Here we give the electron affinity, band gap and ionisation energy of 14 films with (110) faces that contain germanium. The values come from r2SCAN calculations in VASP.

| crystal | crystal structure | film | electron affinity (eV) | band gap (eV) | ionisation energy (eV) |
|---|---|---|---|---|---|
| HfNiGe(110) | half-Heusler | 8.2 Å | 3.987 | 0.168 | 4.16 |
| Ge(110) | Ia-3 | 9.8 Å, H-capped | 4.202 | 0.201 | 4.40 |
| GeSn(110) | zinc blende | 10.8 Å, H-capped | 3.786 | 0.768 | 4.55 |
| MgGeP2(110) | I-42d | 6.1 Å | 4.678 | 0.781 | 5.46 |
| CdGeAs2(110) | I-42d | 12.6 Å | 4.380 | 0.849 | 5.23 |
| Ga2GeS(110) | I-42d | 7.9 Å | 3.882 | 1.233 | 5.12 |
| CdGeP2(110) | I-42d | 4.0 Å | 4.395 | 1.421 | 5.82 |
| ZrGeTe4(110) | Cmc2_1 | 3.9 Å | 3.759 | 1.483 | 5.24 |
| SiGe(110) | zinc blende | 5.9 Å, H-capped | 3.059 | 1.778 | 4.84 |
| Si3Ge(110) | Pmma | 6.9 Å, H-capped | 3.482 | 2.097 | 5.58 |
| GeO2(110) | rutile | 15.6 Å | 6.011 | 2.151 | 8.16 |
| LiGe2N3(110) | Cmc2_1 | 4.8 Å | 3.001 | 2.554 | 5.55 |
| Ge2N2O(110) | Cmc2_1 | 19.7 Å | 4.199 | 2.625 | 6.82 |
| SiGeO4(110) | I4_1md | 4.3 Å | 5.222 | 3.875 | 9.10 |

Crystals with a higher ionisation energy mostly have a larger band gap as well. There are exceptions. Among the departures from this tendency is MgGeP2(110). Its ionisation energy of 5.46 eV exceeds the 4.84 eV of SiGe(110), whereas its band gap (0.781 eV) is smaller than the 1.778 eV found for SiGe(110). Of the crystals here, 3 contain oxygen. For them the mean band gap is 2.884 eV, against 1.212 eV for the others. The band gap ranges from 0.168 eV for HfNiGe(110) to 3.875 eV for SiGeO4(110). MgGeP2(110) and LiGe2N3(110) have nearly the same ionisation energy: 5.46 eV and 5.55 eV. Their band gap differs clearly, 0.781 eV against 2.554 eV.